**Table of maximum atomic spin moments for crystals that contain oxygen**

We consider 18 crystals that contain oxygen. Their maximum atomic spin moments were calculated with the unnamed code at the HSE06 level and are listed below. The calculations use structures that had previously been relaxed with PBEsol. Unlike the other columns, the mean atomic mass is not calculated but taken from the formula.

```
crystal                    mean atomic mass (u)  max. spin moment of an atom (μB)
MnAg6O4 (P6_3mc)                           69.7                             1.859
Nd2CoO4 (Fmmm)                             58.8                             2.880
Fe2SeO (Cmmm)                              51.7                             3.133
La2TiGaO6 (P4/mmm)                         49.1                             0.505
HfVO4 (P2_1)                               48.9                             0.829
La2TiFeO6 (Fm-3m)                          47.8                             3.726
SrRuO3 (cubic perovskite)                  47.3                             1.112
SrMnWO6 (P312)                             46.9                             2.763
CdCo3O4 (Pm)                               44.2                             2.479
HfTi2MoO8 (Cmm2)                           41.5                             0.992
HfTiV2O8 (Pmmm)                            38.0                             0.827
NbFeO4 (Cmmm)                              35.5                             4.043
Cr2CoO4 (spinel)                           32.4                             2.463
VNiAsO6 (Cc)                               31.2                             1.695
LiCo2O3 (C2/c)                             28.8                             2.589
V6O7F5 (C2)                                28.5                             1.527
Li2FeCoO4 (P2/m)                           24.1                             4.011
Mg14CoCuO16 (P4/mmm)                       22.5                             2.597
```

In this table, the mean atomic mass and the maximum atomic spin moment show no clear relation.